Crystals of two elements: calculated Young's modulus, volume per atom, formation energy and density of states near the Fermi level

The table lists the Young's modulus, volume per atom, formation energy and density of states near the Fermi level of 13 crystals of two elements, calculated with r2SCAN in the unnamed plane-wave code.

\begin{tabular}{lrrrr}
\hline
crystal & Young's modulus (GPa) & volume per atom (Å³) & formation energy (eV/atom) & DOS within 0.2 eV of the Fermi level (states/eV per atom) \\
\hline
Nb3Al5 (P4/mmm) & 177.5 & 16.26 & -0.3778 & 0.438 \\
Sc2Ge (P6\_3/mmc) & 91.8 & 19.53 & -0.6688 & 1.257 \\
W5Mo3 (R32) & 331.4 & 16.05 & 0.1011 & 0.404 \\
CoGe2 (I4/mmm) & 99.2 & 13.89 & 0.3740 & 0.513 \\
TaW3 (P4\_2/mmc) & 292.4 & 16.59 & 0.0654 & 0.624 \\
SnAs (rock salt) & 93.5 & 23.74 & -0.0590 & 0.304 \\
Ta3Nb (P4/mmm) & 159.0 & 18.06 & 0.0064 & 1.350 \\
TaNb2 (I4/mmm) & 119.8 & 18.01 & -0.0027 & 1.335 \\
NiSi (Pmmn) & 207.2 & 11.32 & -0.4146 & 0.255 \\
TaN (WC type) & 626.5 & 10.77 & -1.3331 & 0.028 \\
PaN (NiAs type) & 162.7 & 15.33 & -1.2763 & 0.949 \\
NiRu3 (P-6m2) & 390.7 & 12.89 & 0.0840 & 0.924 \\
MoB4 (Immm) & 588.9 & 8.49 & -0.1747 & 0.076 \\
\hline
\end{tabular}

The Young's modulus ranges from 91.8 GPa for Sc2Ge to 626.5 GPa for TaN. Where the volume per atom is larger, the Young's modulus is usually lower. Compare TaW3 and CoGe2: the volume per atom is 16.59 Å³ for TaW3 and 13.89 Å³ for CoGe2, yet the Young's modulus of TaW3, 292.4 GPa, is higher than that of CoGe2, 99.2 GPa.